# Calculated maximum shift of a host atom and defect formation energy of point defects in crystals that contain germanium

Each row of the table belongs to one of 13 point defects in crystals that contain germanium and gives maximum shift of a host atom and defect formation energy, calculated with PET-OMat-S in UPET.

| crystal | crystal structure | defect | max. shift of a host atom (Å) | defect formation energy (eV) |
|---|---|---|---|---|
| SrAlGe | P-6m2 | Al-on-Ge antisite, cell of 24 atoms | 0.012 | 0.596 |
| NbWSi3Ge | Pm | Ge-on-Si antisite (next to 4 Ge, 3 Nb, 1 Si and 2 W), cell of 24 atoms | 0.032 | 0.454 |
| Si4Ge3Sn | P3m1 | Ge-on-Si antisite (next to 1 Ge and 3 Sn), cell of 32 atoms | 0.041 | -0.057 |
| Ge7Te6Se | R3 | Se-on-Te antisite (site 1 of 2), cell of 28 atoms | 0.131 | -0.188 |
| Ge2PbC3 | P3m1 | Pb-on-Ge antisite (site 2 of 2), cell of 24 atoms | 0.166 | 1.837 |
| Ti2SiGe | Pmmm | Si-on-Ti antisite (site 2 of 2), cell of 32 atoms | 0.198 | 1.653 |
| PtGe2 | Pnnm | Pt vacancy, cell of 23 atoms | 0.219 | 1.297 |
| Si2GeN4 | P2_1/m | H interstitial, cell of 29 atoms | 0.260 | 1.143 |
| Si8Ge3Sn | P3m1 | Si vacancy (site 5 of 8), cell of 35 atoms | 0.286 | 2.722 |
| Si2Ge | P3m1 | Si vacancy (site 8 of 8), cell of 47 atoms | 0.421 | 2.571 |
| SiGe5 | Imm2 | H interstitial, cell of 31 atoms | 0.493 | 1.054 |
| GeC | zinc blende | C interstitial, cell of 55 atoms | 0.642 | 5.222 |
| Si4Ge5Sn | R3m | Ge vacancy (site 2 of 5), cell of 29 atoms | 2.171 | 2.525 |

In most cases, the maximum shift of a host atom is larger where the defect formation energy is higher. Against the trend, the maximum shift of a host atom of the Pb-on-Ge antisite in Ge2PbC3 (0.166 Å) is smaller than that of the H interstitial in SiGe5 (0.493 Å), even though the defect formation energy of the Pb-on-Ge antisite in Ge2PbC3 is higher, 1.837 eV against 1.054 eV. For the 3 crystals that contain tin, the mean maximum shift of a host atom comes to 0.833 Å. The other crystals give a mean of 0.257 Å. Of the crystals in the table, the Ge vacancy in Si4Ge5Sn has the largest maximum shift of a host atom, 2.171 Å, and the Al-on-Ge antisite in SrAlGe the smallest maximum shift of a host atom, 0.012 Å. For the Si vacancy in Si2Ge and the Ge vacancy in Si4Ge5Sn, similar values of defect formation energy, 2.571 eV and 2.525 eV, come with distinct values of maximum shift of a host atom, 0.421 Å and 2.171 Å. Defect energies are given for neutral defects, with atoms exchanged with the pure elements.